# Computed formation energy, maximum atomic spin moment, mean nearest-neighbour distance and density for a set of crystals of space group P4/mmm that contain cobalt

We collect here the formation energy, maximum atomic spin moment, mean nearest-neighbour distance and density of 9 crystals of space group P4/mmm that contain cobalt. Each value was computed with LDA using VASP 6.6.1. The densities here are likely slightly too high. LDA usually gives volumes a little smaller than measured.

\begin{tabular}{lrrrr}
\hline
crystal & formation energy (eV/atom) & max. spin moment of an atom (μB) & mean nearest-neighbour distance (Å) & density (g/cm³) \\
\hline
TiTaCo6 & -0.35 & 0.0 & 2.4740 & 11.0 \\
AlCo6W & -0.24 & 0.3 & 2.4547 & 11.0 \\
Fe5Co3Pt2 & -0.01 & 2.6 & 2.4405 & 12.2 \\
Fe5Co3Pd2 & 0.05 & 2.6 & 2.4356 & 9.7 \\
Fe5Co3Ni2 & 0.08 & 2.6 & 2.3952 & 9.0 \\
Fe3Co2Ni & 0.07 & 2.6 & 2.3905 & 9.0 \\
Mn3FeCo12 & -0.01 & 1.9 & 2.3891 & 9.9 \\
MnFeCo6 & 0.00 & 2.0 & 2.3879 & 9.9 \\
Mn2Fe5Co3 & 0.08 & 2.5 & 2.3731 & 9.1 \\
\hline
\end{tabular}

Moving one element down its group gives the series Fe5Co3Ni2 9.0 g/cm³, Fe5Co3Pd2 9.7 g/cm³, Fe5Co3Pt2 12.2 g/cm³. The density goes up with each step. Where the formation energy is higher, the density is usually lower. A counterexample is found in Fe5Co3Pt2 and TiTaCo6. With −0.01 eV/atom against −0.35 eV/atom, Fe5Co3Pt2 has the higher formation energy. With 12.2 g/cm³ against 11.0 g/cm³, its density is still higher than that of TiTaCo6.